The table lists the Young's modulus, elastic constant C33, transverse speed of sound and density of states near the Fermi level of 15 crystals of two elements, calculated with PBE in VASP 6.6.1.

```
crystal            Young's modulus (GPa)  C33 (GPa)  transverse speed of sound (km/s)  DOS within 0.2 eV of the Fermi level (states/eV per atom)
MnB2 (P6/mmm)                     427.73        396                              5.56                                                       0.32
ZnBe5 (P6/mmm)                    221.68        281                              5.42                                                       0.19
FeSi2 (P4/mmm)                    303.25        455                              5.00                                                       0.38
TaB2 (P6/mmm)                     492.48        455                              4.06                                                       0.34
RhRu3 (P-6m2)                     421.86        584                              3.70                                                       0.89
CuRu3 (P-6m2)                     319.95        420                              3.32                                                       0.76
CuRu3 (P4/mmm)                    313.34        304                              3.27                                                       1.30
SrSi2 (CdI2 type)                  83.83         68                              3.16                                                       0.21
HfAl (P4/mmm)                     157.37        158                              2.62                                                       0.74
NiPd (P4/mmm)                     182.91        219                              2.58                                                       1.67
TaW2 (I4/mmm)                     311.62        422                              2.57                                                       0.41
CaCu5 (P6/mmm)                    105.58        174                              2.51                                                       0.42
TaP (P-62m)                       150.33        291                              2.40                                                       0.35
Ta2Cu (P4/mmm)                    131.09        233                              1.92                                                       0.63
GaBi (P4/mmm)                      23.17         40                              0.97                                                       0.49
```

A higher elastic constant C33 mostly goes with a higher Young's modulus in this table. Compare FeSi2 and MnB2: elastic constant C33 455 GPa against 396 GPa, Young's modulus 303.25 GPa against 427.73 GPa. Despite the higher elastic constant C33, FeSi2 has the lower Young's modulus.